We start from a table of 20 crystals of space group I-4m2. The columns give the elastic constant C11, density and Young's modulus, which were obtained from SevenNet-0 calculations run in SevenNet.

```
crystal,C11 (GPa),density (g/cm³),Young's modulus (GPa)
GaIn4Bi3As2,44.18,6.36,30.5
Hg3Se2S,61.29,7.42,27.7
Cd3Se2S,69.54,5.09,37.8
Cd5S4O,87.15,4.85,41.7
Zn3Se2S,102.09,4.76,65.0
Zn4CdS5,110.78,4.16,71.6
TiAl2Ag,112.70,5.29,46.7
Al5AsP4,132.87,2.60,87.2
Be4CdS5,139.32,3.13,83.8
LaMnCoSi2,175.66,6.13,104.9
LaGdAs2O8,182.38,5.39,105.6
MgZn4O5,197.34,4.90,104.9
ZrNiRuSi2,199.96,6.88,116.9
HfCoNiSi2,206.45,8.65,122.0
CoNiCuRu,234.37,9.88,114.1
La3Si2N3O4,293.13,6.66,239.5
YTaSiGeO8,320.31,5.83,181.7
ZrSiGeSnO8,323.74,5.19,208.6
HfTiSiGeO8,341.83,5.73,207.6
TiMoC,455.25,6.75,250.8
```

Reading down the Young's modulus column, TiMoC has the highest value at 250.8 GPa, and Hg3Se2S has the lowest at 27.7 GPa. In most rows, the Young's modulus is higher when the elastic constant C11 is higher. This is a tendency rather than a strict rule. An exception appears with HfTiSiGeO8 and La3Si2N3O4. Although HfTiSiGeO8 has the higher elastic constant C11 (341.83 GPa against 293.13 GPa), its Young's modulus of 207.6 GPa is lower than the 239.5 GPa of La3Si2N3O4.